**Computed density of states near the Fermi level, formation energy and mean nearest-neighbour distance for crystals that contain phosphorus**

For 12 crystals that contain phosphorus I have computed the density of states near the Fermi level, formation energy and mean nearest-neighbour distance with LDA, using Quantum ESPRESSO. The results are collected in the table below.

| crystal | structure | DOS within 0.2 eV of the Fermi level (states/eV per atom) | formation energy (eV/atom) | mean nearest-neighbour distance (Å) |
|---|---|---|---|---|
| BP | NiAs type | 0.27 | 0.706 | 2.1492 |
| BP | rock salt | 0.38 | 0.564 | 2.1382 |
| In4Bi3P | Amm2 | 0.41 | 0.044 | 2.8729 |
| GaP | NiAs type | 0.36 | -0.020 | 2.5341 |
| GaP | rock salt | 0.52 | -0.064 | 2.5261 |
| SnP | rock salt | 0.31 | -0.071 | 2.7397 |
| InB3P4 | P-4m2 | 0.11 | -0.139 | 2.0377 |
| Ga5InP4 | R3m | 0.07 | -0.272 | 2.3507 |
| In2Ni3PBr | R3m | 0.45 | -0.324 | 2.3056 |
| AlP | rock salt | 0.34 | -0.390 | 2.4996 |
| Mo2P2O | R-3m | 0.56 | -0.531 | 2.0622 |
| MoP | WC type | 0.38 | -0.786 | 2.4256 |

The mean nearest-neighbour distance gives little indication of the formation energy here. The two do not appear to be related in any clear way. In the series BP (rock salt) 2.1382 Å, AlP 2.4996 Å, GaP (rock salt) 2.5261 Å, where only one element changes, passing down a group of the periodic table, the mean nearest-neighbour distance rises at each step.